Sheets that contain tin: calculated energy above the bulk and layer spacing

The table lists the energy above the bulk and layer spacing of 6 sheets that contain tin, as calculated at the SevenNet-0+D3(BJ) level with SevenNet.

```
crystal	form	energy above the bulk (J/m²)	layer spacing (Å)
PtSnS4	2 layers	0.47	5.10
MgSn3O4	2 layers	0.40	4.63
ZrHfSn2S8	2 layers	0.36	5.71
ZnSnSe2	3 layers	0.35	7.63
Pt2Sn3S10	2 layers	0.34	5.31
SnS2	2 layers	0.29	5.84
```

The layer spacing and the energy above the bulk are found to change in opposite directions in most cases. Not every pair fits. For PtSnS4 the layer spacing is 5.10 Å and the energy above the bulk is 0.47 J/m². For MgSn3O4 they are 4.63 Å and 0.40 J/m². The energy above the bulk of PtSnS4 is higher, although its layer spacing is larger. The extremes of the energy above the bulk are given by PtSnS4 with 0.47 J/m² at the upper end and by SnS2 with 0.29 J/m² at the lower end.